Computed density, Young's modulus and bulk modulus of selected crystals of three elements

For 10 crystals of three elements, density, Young's modulus and bulk modulus were computed at the MACE-MPA-0 level using MACE 0.3.16 and are summarized in the table.

```
crystal	structure	density (g/cm³)	Young's modulus (GPa)	bulk modulus (GPa)
Pb3SeS2	Immm	7.5	59	47.5
Na2SnO3	Cmcm	3.8	63	52.9
Ni3Ag3Sn2	Pm	9.4	63	78.2
Ti3Al8Mo	Amm2	4.0	175	131.0
Al2Co3Cu3	Fmmm	7.5	175	151.8
Fe3Co4Ni5	P4/mmm	8.6	216	184.6
TiCoMo	Ima2	8.0	144	191.8
Zr3Ti2N5	C2/m	6.5	322	247.6
ScTaB4	Pmmm	7.8	504	258.5
WMo2Si6	Immm	7.4	449	268.0
```

- The bulk modulus ranges from 47.5 GPa for Pb3SeS2 to 268.0 GPa for WMo2Si6.
- Crystals with a higher Young's modulus tend to have a higher bulk modulus.
- Compared with TiCoMo, Ti3Al8Mo has a higher Young's modulus (175 GPa against 144 GPa), while its bulk modulus is lower (131.0 GPa against 191.8 GPa).